Band gap, mean nearest-neighbour distance and formation energy for crystals of space group P-4m2 that contain sulfur

The table holds calculated band gap, mean nearest-neighbour distance and formation energy. It covers 9 crystals of space group P-4m2 that contain sulfur. The method is PBEsol, and the program is VASP. Mean atomic masses were not calculated by the method. They are taken from the formula. Whether all of these crystals can be made is not shown by these calculations. Some have never been made.

\begin{tabular}{lrrrr}
\hline
crystal & band gap (eV) & mean nearest-neighbour distance (Å) & formation energy (eV/atom) & mean atomic mass (u) \\
\hline
Zn4Se3S & 1.38 & 2.401 & -0.6955 & 66.3 \\
Zr3HfS8 & 0.75 & 2.531 & -1.3912 & 59.1 \\
ZrHf3S8 & 0.57 & 2.517 & -1.3759 & 73.6 \\
Cd4Se3S & 0.57 & 2.599 & -0.5702 & 89.8 \\
HgPbS2 & 0.44 & 2.631 & -0.2011 & 118.0 \\
In3CuSb2S2 & 0.00 & 2.569 & -0.2006 & 89.5 \\
Y2Cr2S3O3 & 0.00 & 2.176 & -1.8018 & 42.6 \\
Hf2SiGeS2 & 0.00 & 2.598 & -1.2147 & 87.0 \\
Hg4Se3S & 0.00 & 2.623 & -0.1895 & 133.9 \\
\hline
\end{tabular}

- The formation energy ranges from -1.8018 eV/atom for Y2Cr2S3O3 to -0.1895 eV/atom for Hg4Se3S.
- Where the mean atomic mass is higher, the formation energy is usually higher too.
- ZrHf3S8 and Zn4Se3S run against this tendency. The mean atomic mass of ZrHf3S8 is higher, at 73.6 u against 66.3 u. Yet its formation energy is lower, at -1.3759 eV/atom against -0.6955 eV/atom.
- The mean formation energy is -1.3273 eV/atom for the 3 crystals that contain hafnium. For the remaining crystals it is -0.6098 eV/atom.
- In Zn4Se3S -0.6955 eV/atom, Cd4Se3S -0.5702 eV/atom, Hg4Se3S -0.1895 eV/atom, one element goes down its group of the periodic table. The formation energy increases steadily along the series.